Calculated lattice parameter b and lattice parameter a of 11 crystals of space group P2/m that contain nitrogen. Method PBE, program VASP. These calculations do not show whether all of these crystals can be made. Some exist only on paper.

| crystal | b (Å) | a (Å) |
|---|---|---|
| Hf2TiTaN4 | 3.15 | 5.4058 |
| Y2ScAlN4 | 3.27 | 5.6785 |
| Zr4Hf4SiCN6 | 3.29 | 5.7625 |
| YScAlGaN4 | 3.18 | 5.5382 |
| Zr2HfN2 | 3.26 | 5.6426 |
| Hf2TiVN4 | 3.13 | 5.3074 |
| Sc2InBN4 | 3.41 | 5.4880 |
| TiNb2N3 | 3.09 | 5.3538 |
| WMo7N8 | 2.86 | 4.9561 |
| HfW2N3 | 3.08 | 5.2791 |
| YSc2InN4 | 3.31 | 5.6852 |

Lattice parameter b is largest for Sc2InBN4 (3.41 Å) and smallest for WMo7N8 (2.86 Å). Mostly, a crystal with a larger lattice parameter a also has a larger lattice parameter b. Against the trend, Y2ScAlN4 has a larger lattice parameter a than Sc2InBN4, 5.6785 Å against 5.4880 Å, while its lattice parameter b of 3.27 Å is smaller than the 3.41 Å of Sc2InBN4. 4 crystals contain scandium. Their mean lattice parameter b is 3.29 Å, that of the others 3.12 Å.